# Calculated band gap, electron affinity and ionisation energy for films that contain silver

HSE06@PBE calculations with GPAW 26.7.0 were performed for 8 films that contain silver, and the resulting band gap, electron affinity and ionisation energy are given in the table. All calculations were carried out on structures previously relaxed with LDA.

```json
[
  {"crystal": "BeGaAgS3(100)", "crystal structure": "P-1", "film": "14.6 Å", "band gap (eV)": 1.643, "electron affinity (eV)": 5.2, "ionisation energy (eV)": 6.83},
  {"crystal": "LiAgS(100)", "crystal structure": "Cmcm", "film": "4.5 Å", "band gap (eV)": 3.397, "electron affinity (eV)": 2.9, "ionisation energy (eV)": 6.28},
  {"crystal": "Ag2Se(100)", "crystal structure": "Cmcm", "film": "4.5 Å", "band gap (eV)": 2.678, "electron affinity (eV)": 3.5, "ionisation energy (eV)": 6.15},
  {"crystal": "NaAg2SbS4(100)", "crystal structure": "I-42m", "film": "6.1 Å", "band gap (eV)": 2.434, "electron affinity (eV)": 3.5, "ionisation energy (eV)": 5.96},
  {"crystal": "Ag3AuS2(0001)", "crystal structure": "R32", "film": "5.5 Å", "band gap (eV)": 1.476, "electron affinity (eV)": 4.4, "ionisation energy (eV)": 5.90},
  {"crystal": "Ag2O(111)", "crystal structure": "Pn-3m", "film": "10.7 Å", "band gap (eV)": 1.426, "electron affinity (eV)": 4.5, "ionisation energy (eV)": 5.88},
  {"crystal": "AlAgTe2(110)", "crystal structure": "I-42d", "film": "8.8 Å", "band gap (eV)": 2.102, "electron affinity (eV)": 3.7, "ionisation energy (eV)": 5.81},
  {"crystal": "YAgSe2(11-20)", "crystal structure": "P3m1", "film": "6.2 Å", "band gap (eV)": 2.195, "electron affinity (eV)": 3.4, "ionisation energy (eV)": 5.56}
]
```

The upper end of the band gap range is occupied by LiAgS(100) (3.397 eV) and the lower end by Ag2O(111) (1.426 eV). A larger band gap is generally accompanied by a smaller electron affinity, although the trend is not strict. An exception is provided by Ag2Se(100) and YAgSe2(11-20): Ag2Se(100) has the larger band gap (2.678 eV against 2.195 eV), yet its electron affinity is larger (3.5 eV against 3.4 eV).